The table lists density of states near the Fermi level and density for 8 crystals that contain zirconium. All values were calculated with MS2 in VASP.

```
crystal            DOS within 0.2 eV of the Fermi level (states/eV per atom)  density (g/cm³)
ZrTaSiGe (Pmm2)                                                         0.41            9.040
ZrHfNi6 (P-6m2)                                                         0.23           10.356
Zr2HfNb2N5 (I4mm)                                                       0.35            9.052
ZrWSi4 (F222)                                                           0.24            7.240
ZrTiSi4 (F222)                                                          0.34            4.559
ZrHClO (Pmm2)                                                           0.48            4.301
ZrHf (Cmmm)                                                             1.55           10.217
ZrO (P-62m)                                                             0.03            6.954
```

In this table, the density does not clearly track the density of states near the Fermi level. The density is highest for ZrHfNi6 (10.356 g/cm³) and lowest for ZrHClO (4.301 g/cm³). ZrHfNi6 and ZrHf nearly match in density, at 10.356 g/cm³ and 10.217 g/cm³. They differ clearly in density of states near the Fermi level, at 0.23 states/eV per atom and 1.55 states/eV per atom.